# Data brief: minimum direct gap and mean nearest-neighbour distance of films with (001) faces that contain oxygen

For each of 9 films with (001) faces that contain oxygen, the table gives the minimum direct gap and mean nearest-neighbour distance as calculated with r2SCAN in the unnamed plane-wave code.

```
crystal        crystal structure    film  minimum direct gap (eV)  mean nearest-neighbour distance (Å)
SiGeO4(001)               P2_1/c   9.4 Å                    3.514                               1.7196
Na2Be2O3(001)             P2_1/c   9.8 Å                    3.719                               1.7741
TiO2(001)                 rutile   8.8 Å                    2.944                               1.8001
LiNbO3(001)                 C2/c   9.8 Å                    3.237                               1.8567
TaGaO4(001)                 P2/c   5.0 Å                    3.451                               1.8571
GaInO3(001)                 C2/m   5.9 Å                    1.264                               1.8813
AgIO4(001)                I4_1/a   8.8 Å                    1.213                               1.9011
BaO2(001)                 I4/mmm   3.4 Å                    3.346                               1.9326
SnO2(001)                   Pbcn  10.5 Å                    1.144                               2.0153
```

Of all the entries, Na2Be2O3(001) has the largest minimum direct gap, at 3.719 eV. The smallest minimum direct gap, 1.144 eV, is found for SnO2(001). Where the minimum direct gap is larger, the mean nearest-neighbour distance is mostly smaller.

Compare TaGaO4(001) with TiO2(001): the minimum direct gap is 3.451 eV against 2.944 eV, so larger for TaGaO4(001), while the mean nearest-neighbour distance of TaGaO4(001) is larger, 1.8571 Å against 1.8001 Å. A further exception is BaO2(001) against GaInO3(001). BaO2(001) has the larger minimum direct gap (3.346 eV against 1.264 eV), yet its mean nearest-neighbour distance, at 1.9326 Å, is larger than the 1.8813 Å of GaInO3(001).